Using the unnamed code with r2SCAN, the work function, density of states near the Fermi level and mean nearest-neighbour distance were calculated for 12 films that contain nitrogen. The table shows the results.

| crystal | crystal structure | film | work function (eV) | DOS within 0.2 eV of the Fermi level (states/eV per atom) | mean nearest-neighbour distance (Å) |
|---|---|---|---|---|---|
| V8N(100) | P4_2/mnm | 4.3 Å | 4.62 | 1.504 | 2.152 |
| InN(110) | rock salt | 6.6 Å | 4.57 | 0.161 | 2.211 |
| VMoN2(10-10) | P-3m1 | 4.8 Å | 4.53 | 0.497 | 2.017 |
| HfWN2(11-20) | P-6m2 | 5.8 Å | 4.21 | 0.612 | 2.088 |
| Sc2CN(110) | P4/mmm | 9.2 Å | 4.20 | 0.483 | 2.241 |
| HfVN2(11-20) | P-6m2 | 4.4 Å | 3.65 | 0.797 | 1.932 |
| ZrN(10-10) | NiAs type | 11.1 Å | 3.60 | 0.380 | 2.250 |
| Ti2CN(11-20) | R-3m | 7.5 Å | 3.54 | 0.316 | 2.049 |
| Nb4CN(010) | P2_1/m | 4.7 Å | 3.51 | 0.651 | 2.073 |
| Ti2N(100) | I4_1/amd | 8.2 Å | 3.23 | 0.600 | 2.029 |
| Zr2TiN3(10-10) | – | 8 Å, Ti at the surface | 3.21 | 0.324 | 2.203 |
| HfN(001) | rock salt | 9.1 Å | 2.19 | 0.438 | 2.196 |

For the work function, the extremes are V8N(100) at 4.62 eV and HfN(001) at 2.19 eV. Comparing the work function with the density of states near the Fermi level does not reveal any clear pattern here.